### The density and maximum zone-centre phonon frequency without LO shift of crystals that contain chlorine

Listed below are the density and maximum zone-centre phonon frequency without LO shift of 8 crystals that contain chlorine, as calculated in MACE 0.3.16 with MACE-MPA-0.

| crystal | density (g/cm³) | max. phonon at Γ, no LO shift (cm⁻¹) |
|---|---|---|
| In2PCl (Pmn2_1) | 4.8 | 254 |
| Cu2AsCl (P3m1) | 5.0 | 240 |
| Y2Ni3SbCl (R3m) | 6.5 | 231 |
| CsGaCl3 (cubic perovskite) | 3.6 | 155 |
| K2NbBr3Cl3 (R3m) | 3.0 | 284 |
| Cu2ICl (R-3m) | 5.9 | 153 |
| Ta2Cu2P3Cl3 (Amm2) | 6.3 | 332 |
| La3BiCl4O4 (I4mm) | 5.8 | 496 |

The highest density in the table belongs to Y2Ni3SbCl, at 6.5 g/cm³, while the lowest is that of K2NbBr3Cl3, at 3.0 g/cm³. The density does not appear to follow the maximum zone-centre phonon frequency without LO shift in any consistent way across this set of crystals. With values of 155 cm⁻¹ and 153 cm⁻¹, CsGaCl3 and Cu2ICl are nearly alike in maximum zone-centre phonon frequency without LO shift, whereas their density of 3.6 g/cm³ and 5.9 g/cm³ sets them clearly apart.